Point defects in crystals that contain oxygen: calculated change in volume per atom, gap between filled and empty levels and distance to the site's neighbours

What follows is a table of 12 point defects in crystals that contain oxygen with their change in volume per atom, gap between filled and empty levels and distance to the site's neighbours, each value calculated with r2SCAN+rVV10 in the unnamed code.

```
crystal,crystal structure,defect,change in volume (%),gap between filled and empty levels (eV),mean distance to neighbours (Å)
InGaZnO4,R3m,"Co-doped, cell of 28 atoms",-3.510,1.632,1.977
Ta2NiO6,P4_2/mnm,"Al-doped, cell of 36 atoms",-1.215,0.000,1.950
ScTaO4,P2/c,25% Ir,-0.594,0.173,1.970
AlAgO2,P6_3/mmc,"Co-doped, cell of 32 atoms",-0.215,1.666,1.921
Mg2Zn5O7,R3m,"Al-doped, cell of 42 atoms",0.102,0.000,1.802
SnPb3O6,R-3,"Bi-doped, cell of 40 atoms",2.471,0.000,2.131
ZrO2,I4_1/amd,"P-doped, cell of 30 atoms",2.709,1.201,2.525
ZrSiO4,I4_1/a,"Sb-doped, cell of 48 atoms",2.899,0.460,1.955
Al2GaInO6,R3,"Sn-doped, cell of 40 atoms",3.846,0.000,2.075
V2O5,Pmmn,"Se-doped, cell of 28 atoms",8.250,0.987,2.120
TiO2,rutile,12.5% La,9.912,0.000,2.344
SrBi2O4,C2/m,12.5% S,12.815,2.858,2.499
```

A similar distance to the site's neighbours does not guarantee a similar gap between filled and empty levels: Co-doped InGaZnO4 and Al-doped Ta2NiO6 have distances to the site's neighbours of 1.977 Å and 1.950 Å but gaps between filled and empty levels of 1.632 eV and 0.000 eV. I looked for a link between the distance to the site's neighbours and the gap between filled and empty levels, but within this table there is none that stands out.